**Results for crystals of three elements: mean nearest-neighbour distance, band gap and effective electron mass**

The table below lists the mean nearest-neighbour distance, band gap and effective electron mass of 9 crystals of three elements, all of which were calculated with r2SCAN+D3(BJ) in VASP 6.6.1.

<table>
<tr><th>crystal</th><th>structure</th><th>mean nearest-neighbour distance (Å)</th><th>band gap (eV)</th><th>electron mass (mₑ)</th></tr>
<tr><td>In2TeSe</td><td>Pmn2_1</td><td>2.7007</td><td>0.7</td><td>0.1</td></tr>
<tr><td>In2Ge2O7</td><td>C2/m</td><td>1.8269</td><td>2.7</td><td>0.3</td></tr>
<tr><td>AlIn7Te8</td><td>Cm</td><td>2.7721</td><td>0.7</td><td>0.3</td></tr>
<tr><td>W4Se5S3</td><td>P3m1</td><td>2.4793</td><td>0.8</td><td>0.4</td></tr>
<tr><td>B2PN</td><td>Cmm2</td><td>1.5566</td><td>1.0</td><td>0.4</td></tr>
<tr><td>PtSnS4</td><td>P3m1</td><td>2.4740</td><td>1.2</td><td>0.5</td></tr>
<tr><td>WMoSe4</td><td>Pmma</td><td>2.5263</td><td>1.0</td><td>0.7</td></tr>
<tr><td>Si2TeS3</td><td>Cm</td><td>2.1953</td><td>2.2</td><td>0.8</td></tr>
<tr><td>H3CBr</td><td>P2_1/c</td><td>1.2589</td><td>4.8</td><td>1.2</td></tr>
</table>

On the whole, crystals with a larger band gap tend to have a smaller mean nearest-neighbour distance, although the trend is not without exceptions. Against this trend, Si2TeS3 combines a larger band gap than B2PN (2.2 eV versus 1.0 eV) with a mean nearest-neighbour distance that is larger (2.1953 Å versus 1.5566 Å). On average, the band gap is 0.8 eV among the 3 crystals that contain selenium, compared with 2.1 eV among the rest of the table.